The estimated Vickers hardness, density and Poisson's ratio in the following table are calculated values. They were obtained with PBE in VASP for 7 crystals that contain gallium.

| crystal | structure | estimated Vickers hardness (GPa) | density (g/cm³) | Poisson's ratio |
|---|---|---|---|---|
| Ga4SbAsP2 | P-42m | 6.15 | 4.711 | 0.23 |
| AlGa2In2P5 | R3m | 6.03 | 3.974 | 0.26 |
| Ga2InAsP2 | Imm2 | 6.01 | 4.594 | 0.25 |
| GaIn4As3P2 | Imm2 | 4.47 | 4.990 | 0.27 |
| Al3Ga2InSb6 | P31m | 4.02 | 4.745 | 0.26 |
| GaIn2Sb2P | P3m1 | 3.67 | 5.140 | 0.27 |
| AlGaIn2Sb4 | Cm | 3.52 | 5.075 | 0.26 |

With 5.140 g/cm³, the density of GaIn2Sb2P is the highest in this table. The density of AlGa2In2P5, 3.974 g/cm³, is the lowest. On the whole, the estimated Vickers hardness falls as the density rises: where the density is higher, the estimated Vickers hardness is mostly lower. Ga4SbAsP2 and AlGa2In2P5 go against this tendency. The density is 4.711 g/cm³ for Ga4SbAsP2 and 3.974 g/cm³ for AlGa2In2P5, so it is higher for Ga4SbAsP2, but the estimated Vickers hardness of Ga4SbAsP2 is higher: 6.15 GPa compared with 6.03 GPa. A close density does not mean a close estimated Vickers hardness. For Ga4SbAsP2, the density is 4.711 g/cm³ and the estimated Vickers hardness 6.15 GPa, for Al3Ga2InSb6 the density is 4.745 g/cm³ and the estimated Vickers hardness 4.02 GPa. Among the crystals in the table, 4 contain antimony. Their mean density is 4.918 g/cm³, compared with 4.519 g/cm³ for all others. PBE usually gives volumes slightly larger than measured, and so densities slightly too low.